## Estimated Vickers hardness and longitudinal speed of sound of crystals of four elements

PET-OMat-S calculations in UPET 0.3.1 gave the estimated Vickers hardness and longitudinal speed of sound listed here for 10 crystals of four elements.

```
crystal	structure	estimated Vickers hardness (GPa)	longitudinal speed of sound (km/s)
AlIn5Sb3As3	P3m1	3	3.668
Ga5InSb3P3	Cm	5	4.446
GaInAsN	Pmm2	4	4.466
AlIn6As2P5	R3m	5	4.629
AlIn4P2N3	R3m	5	4.961
Al6Sb4AsP	Pm	5	5.022
Al3GaSbAs3	Imm2	5	5.099
Al2Ga3As4P	Cm	6	5.293
SiGe4SnN8	R3m	23	8.155
Al3GaB2N6	P31m	21	10.226
```

- The longitudinal speed of sound ranges from 3.668 km/s for AlIn5Sb3As3 to 10.226 km/s for Al3GaB2N6.
- In most cases, a crystal with a higher longitudinal speed of sound also has a higher estimated Vickers hardness.
- Compare GaInAsN and Ga5InSb3P3: the longitudinal speed of sound of GaInAsN is higher (4.466 km/s against 4.446 km/s), but its estimated Vickers hardness is lower (4 GPa against 5 GPa).
- Of the crystals, 5 contain indium. Their mean longitudinal speed of sound is 4.434 km/s, against 6.759 km/s for the others.

Some of these crystals exist only on paper, and calculations like these cannot tell whether all of them can be made.